## Crystals of space group P-3m1: mean nearest-neighbour distance, Young's modulus and elastic constant C13

For 9 crystals of space group P-3m1 we have calculated the mean nearest-neighbour distance, Young's modulus and elastic constant C13 with MACE-MPA-0, using MACE, and the results are collected in the following table.

```
crystal     mean nearest-neighbour distance (Å)  Young's modulus (GPa)  C13 (GPa)
Zr3HfRu2N6                                 2.23                    252        153
ZrNb2CN2                                   2.25                    292        216
Nb8Al2C3N3                                 2.28                    252        179
CoMoP2                                     2.29                    265        157
ZrTa2B3                                    2.33                    364        168
Zn5Cd2Ni5                                  2.53                    111         62
CoAg                                       2.57                    119         70
NiSn2                                      2.62                     25         61
Pb6SeS5                                    3.02                     63         38
```

On the whole, crystals with a larger mean nearest-neighbour distance tend to have a lower elastic constant C13, although the trend is not without exceptions. The tendency does not hold for Nb8Al2C3N3 and Zr3HfRu2N6. With a larger mean nearest-neighbour distance (2.28 Å against 2.23 Å), Nb8Al2C3N3 still has a higher elastic constant C13 (179 GPa against 153 GPa). The mean nearest-neighbour distance is largest for Pb6SeS5, where it reaches 3.02 Å, and smallest for Zr3HfRu2N6, where it comes to 2.23 Å.